Crystals that contain hafnium and their densities of states near the Fermi level

For 8 crystals that contain hafnium, we calculated the densities of states near the Fermi level with PBE+SOC, running VASP. Here is what came out. Before these calculations, we relaxed all structures with PBE. The mean atomic mass needs no calculation, since the formula fixes it.

| crystal | structure | mean atomic mass (u) | DOS within 0.2 eV of the Fermi level (states/eV per atom) |
|---|---|---|---|
| HfTiCN | P3m1 | 63 | 0.4 |
| HfVMn | Imma | 95 | 0.7 |
| HfMoCN | P3m1 | 75 | 0.4 |
| HfC | rock salt | 95 | 0.1 |
| ZrHfCN | P3m1 | 74 | 0.3 |
| HfNbCo4Si4 | Cmmm | 62 | 0.5 |
| HfTaN | P4/nmm | 124 | 0.5 |
| HfNbCN | P3m1 | 74 | 0.2 |

As far as this table goes, the density of states near the Fermi level and the mean atomic mass look unrelated. Of the crystals in the table, HfVMn has the highest density of states near the Fermi level, at 0.7 states/eV per atom, and HfC the lowest, at 0.1 states/eV per atom. The 5 crystals that contain carbon have a mean density of states near the Fermi level of 0.3 states/eV per atom, compared with 0.6 states/eV per atom for the rest.